MACE calculations with MACE-MPA-0 supplied the defect formation energy, outward shift of the neighbours and maximum shift of a host atom of the 8 cobalt vacancies tabulated below.

| crystal | crystal structure | defect | defect formation energy (eV) | mean outward shift of neighbours (Å) | max. shift of a host atom (Å) |
|---|---|---|---|---|---|
| AlCo | CsCl type | Co vacancy, cell of 31 atoms | 0.0 | -0.05 | 0.049 |
| Al2CoNi | Imm2 | Co vacancy (site 1 of 3), cell of 23 atoms | 1.0 | -0.05 | 0.057 |
| Al2CoRh | P4/mmm | Co vacancy, cell of 31 atoms | 1.1 | -0.05 | 0.045 |
| CoNiCu | P3m1 | Co vacancy, cell of 26 atoms | 1.4 | -0.02 | 0.055 |
| Al5Co2 | P6_3/mmc | Co vacancy (6-fold site), cell of 27 atoms | 1.8 | -0.09 | 0.100 |
| TaNbCo4 | F-43m | Co vacancy, cell of 23 atoms | 2.1 | -0.08 | 0.089 |
| CoNiSi4 | Pmmn | Co vacancy, cell of 23 atoms | 2.8 | -0.08 | 0.128 |
| V3Co | Pm-3n | Co vacancy, cell of 31 atoms | 3.0 | 0.04 | 0.043 |

In most cases, a crystal whose maximum shift of a host atom is larger has a smaller outward shift of the neighbours. The Co vacancy in CoNiCu runs against this tendency: its maximum shift of a host atom of 0.055 Å is larger than that of the Co vacancy in Al2CoRh (0.045 Å), yet its outward shift of the neighbours, -0.02 Å, is larger than the -0.05 Å of the Co vacancy in Al2CoRh. In this set the outward shift of the neighbours is largest for the Co vacancy in V3Co (0.04 Å) and smallest for the Co vacancy in Al5Co2 (-0.09 Å).

Each defect is neutral, and its energy assumes that atoms are exchanged with the pure elements.